### Distance to the site's neighbours and change in volume per atom for point defects in crystals that contain aluminium

The distance to the site's neighbours and change in volume per atom of 10 point defects in crystals that contain aluminium were calculated with PBEsol in the unnamed code and are listed below.

\begin{tabular}{lrrrr}
\hline
crystal & crystal structure & defect & mean distance to neighbours (Å) & change in volume (\%) \\
\hline
Al4C3 & R-3m & Fe-doped, cell of 49 atoms & 1.9236 & -0.097 \\
AlAgO2 & Pna2\_1 & Pb-doped, cell of 32 atoms & 2.1623 & 4.324 \\
Al2AsP & P3m1 & Ga-doped, cell of 48 atoms & 2.4154 & -0.042 \\
AlGa3In2SbAs5 & Cm & Ge-doped, cell of 36 atoms & 2.5405 & -0.675 \\
NbAl5Ni2 & I4/mmm & Co-doped, cell of 32 atoms & 2.5553 & -0.249 \\
Al4As3P & Amm2 & Sn-doped, cell of 64 atoms & 2.5906 & 0.561 \\
NbAlRu2 & Heusler & Ga-doped, cell of 32 atoms & 2.6630 & 0.020 \\
Al2GaIn3Sb6 & P-4m2 & Ge-doped, cell of 24 atoms & 2.7161 & -0.479 \\
MnAlGe & P4/nmm & Sb-doped, cell of 24 atoms & 2.7199 & 2.048 \\
Al6Cu3IrRu4 & Amm2 & 16.7\% Ga & 2.7558 & 0.219 \\
\hline
\end{tabular}

Range of the change in volume per atom: from −0.675 % for Ge-doped AlGa3In2SbAs5 to 4.324 % for Pb-doped AlAgO2. Change in volume per atom and distance to the site's neighbours appear unrelated in these data.